Listed are 17 point defects in crystals that contain tellurium with their distance to the site's neighbours and maximum gap near the Fermi level, as calculated by r2SCAN in the unnamed plane-wave code.

```
crystal	crystal structure	defect	mean distance to neighbours (Å)	max. gap near the Fermi level (eV)
VAg3Te4	P-43m	12.5% Bi	2.775	0.38
BaYAgTe3	Cmcm	Sr-doped, cell of 36 atoms	3.667	1.10
Cd3TeSe2	Cmc2_1	Cl-doped, cell of 36 atoms	2.834	1.09
MgTe	R3m	Ca-doped, cell of 42 atoms	3.018	3.13
AlAgTe2	I-42d	Sn-doped, cell of 32 atoms	2.675	0.86
CdTe	wurtzite	5.56% Ge	2.646	0.89
AgInTe2	I-42d	I-doped, cell of 32 atoms	3.063	0.48
Ge4Te3S	Cm	4.17% Ga	2.489	0.24
BeTe	zinc blende	12.5% S	2.231	2.20
TlAgTe	Pnma	Bi-doped, cell of 24 atoms	2.909	0.58
Cs2MnTe2	C2/c	Rb-doped, cell of 30 atoms	3.995	2.57
MnCd3Te4	Pmm2	I-doped, cell of 32 atoms	3.051	1.34
Mg2Cd2Te3Se	C2	Ga-doped, cell of 32 atoms	2.770	1.40
Ga2Te5	I4/m	12.5% Zn	2.667	1.24
GaCuTe2	I-42d	10% Ag	2.742	0.70
Sc2GeTe2Se2	Imm2	10% As	2.693	0.43
ZnCdTeSe	Cm	8.33% Al	2.587	0.71
```

For the crystals listed, the distance to the site's neighbours shows no clear dependence on the maximum gap near the Fermi level.